# Calculated values of electron affinity, ionisation energy and band gap for films that contain calcium

For 20 films that contain calcium, the electron affinity, ionisation energy and band gap were calculated with PBE, using CP2K, and are given in the following table. The geometries on which these values rest were obtained by relaxation with PBEsol.

```
crystal          crystal structure                    film  electron affinity (eV)  ionisation energy (eV)  band gap (eV)
SrCaPBr(110)                     –  9 Å, Ca at the surface                   2.482                   3.350           0.87
CaV2O6(110)                   C2/m                   6.8 Å                   4.663                   7.516           2.85
Ca2SnO4(010)                  Pbam                  14.5 Å                   2.295                   5.048           2.75
CaLi2GeO4(100)               I-42m                  12.8 Å                   3.404                   6.992           3.59
CaAlInO4(11-20)                R3m                   5.1 Å                   3.281                   5.021           1.74
CaMgSi(001)                   Pnma                   4.1 Å                   2.140                   2.686           0.55
SrCa3O4(11-20)                R-3m                   3.4 Å                   1.221                   3.571           2.35
Ca4SbAsO(100)                 I4mm                   4.6 Å                   1.547                   2.708           1.16
CaMgTe2(11-20)                P3m1                   4.7 Å                   2.674                   4.899           2.23
CaSc2ZrO6(010)              P2_1/c                  10.3 Å                   3.465                   6.568           3.10
CaAl2Si2(11-20)                  –  8 Å, Ca at the surface                   3.619                   4.077           0.46
CaMgO4(001)                 P2_1/c                  10.3 Å                   1.237                   4.445           3.21
CaHfO2F2(11-20)                R3m                   3.7 Å                   1.480                   5.798           4.32
Ca2VN3(001)                   C2/c                  17.2 Å                   2.952                   4.529           1.58
CaCuP(11-20)              P6_3/mmc                   8.0 Å                   2.890                   3.674           0.78
SrCaSi(010)                   Pnma                   9.8 Å                   2.401                   2.746           0.34
CaF2(001)                     Pnma                   3.5 Å                   1.529                   9.042           7.51
CaGe2(11-20)                P6_3mc                   8.0 Å                   3.735                   4.135           0.40
CaH2(010)                     Pnma                   3.5 Å                   1.776                   5.134           3.36
CaC2(010)                     C2/c                   4.1 Å                   2.490                   5.899           3.41
```

Of all crystals listed, CaF2(001) has the largest band gap (7.51 eV) and SrCaSi(010) the smallest (0.34 eV). The band gap and the ionisation energy tend to rise together across the table. Of Ca4SbAsO(100) and CaGe2(11-20), it is Ca4SbAsO(100) that has the larger band gap (1.16 eV, against 0.40 eV for CaGe2(11-20)). Its ionisation energy, however, is lower: 2.708 eV against 4.135 eV. The mean band gap is 0.45 eV over the 3 crystals that contain silicon and 2.66 eV over the remaining ones.